**Table: longitudinal speed of sound, Young's modulus and minimum optical phonon frequency of crystals of space group I-4**

This table holds the calculated longitudinal speed of sound, Young's modulus and minimum optical phonon frequency of 9 crystals of space group I-4. The calculations were done in SevenNet at the SevenNet-l3i5+D3(BJ) level.

```
crystal,longitudinal speed of sound (km/s),Young's modulus (GPa),min. optical phonon at Γ (cm⁻¹)
LiPbBO4,4.37,79,157.9
ZrHfGe2O8,6.86,230,142.1
Zn4SiGeO8,6.04,107,92.9
ScBiO4,2.41,15,89.3
Zn4SiSnO8,5.44,83,77.0
AlCu2BSe4,4.50,68,50.6
AlInCu2Te4,3.74,51,50.1
InCu2BSe4,4.14,58,49.7
GaIn4Sb5,3.24,35,37.9
```

- Looking at the longitudinal speed of sound column, the values range from 2.41 km/s for ScBiO4 up to 6.86 km/s for ZrHfGe2O8.
- Crystals with a higher longitudinal speed of sound mostly have a higher Young's modulus as well.
- This does not hold for AlCu2BSe4 and LiPbBO4. The longitudinal speed of sound of AlCu2BSe4 is higher (4.50 km/s against 4.37 km/s), but its Young's modulus of 68 GPa is lower than the 79 GPa of LiPbBO4.